# Lattice parameter c, mean nearest-neighbour distance and Poisson's ratio for a set of crystals of the NiAs type

The lattice parameter c, mean nearest-neighbour distance and Poisson's ratio of 9 crystals of the NiAs type were obtained from LDA calculations run in SIESTA 5.4.2, and the results are tabulated here.

```
crystal  c (Å)  mean nearest-neighbour distance (Å)  Poisson's ratio
InTe      7.53                                 3.09           0.2866
SnSe      7.49                                 3.00           0.3216
SnS       7.29                                 2.88           0.3148
GeSe      6.93                                 2.81           0.2833
CdSe      6.54                                 2.82           0.3939
PdS       5.64                                 2.49           0.4718
InN       5.63                                 2.34           0.3910
PdTe      5.56                                 2.78           0.3971
HfN       5.36                                 2.24           0.2491
```

Within this table, no clear connection was found between the Poisson's ratio of a crystal and its lattice parameter c. Of the crystals in the table, PdS had the highest Poisson's ratio, at 0.4718, and HfN the lowest, at 0.2491.